### Calculated minimum optical phonon frequency and mean nearest-neighbour distance of crystals that contain oxygen

The table below lists the minimum optical phonon frequency and mean nearest-neighbour distance of 11 crystals that contain oxygen, as calculated with PBEsol in VASP 6.6.1.

```
crystal	structure	min. optical phonon at Γ (cm⁻¹)	mean nearest-neighbour distance (Å)
MgHfO3	R32	146.97	2.0440
RbO	P6_3/mmc	54.94	2.2008
CdCu3O4	Pm-3m	83.39	2.1752
ZrHf3O8	Amm2	87.82	2.0610
HfSn3O6	P4/mmm	-172.18	2.1987
SrZrAl2O6	I-42m	-232.63	1.9781
NaAgO	P4/nmm	-168.08	2.3558
Sr2Mg3As2O2	I4/mmm	83.47	2.4497
Ca3MgO4	Pmmm	-79.28	2.2807
Hf2SnO6	P-3m1	88.05	2.1723
TaSbO4	Cmmm	-178.65	2.0300
```

The highest minimum optical phonon frequency in the table belongs to MgHfO3 (146.97 cm⁻¹), the lowest to SrZrAl2O6 (−232.63 cm⁻¹). No consistent connection between the mean nearest-neighbour distance and the minimum optical phonon frequency can be discerned in these data. The mean nearest-neighbour distance hardly distinguishes RbO (2.2008 Å) from HfSn3O6 (2.1987 Å). The minimum optical phonon frequency, however, does: 54.94 cm⁻¹ for RbO, −172.18 cm⁻¹ for HfSn3O6. The negative entries in the table are to be read as imaginary frequencies. A structure that shows such a frequency is not stable in the form considered.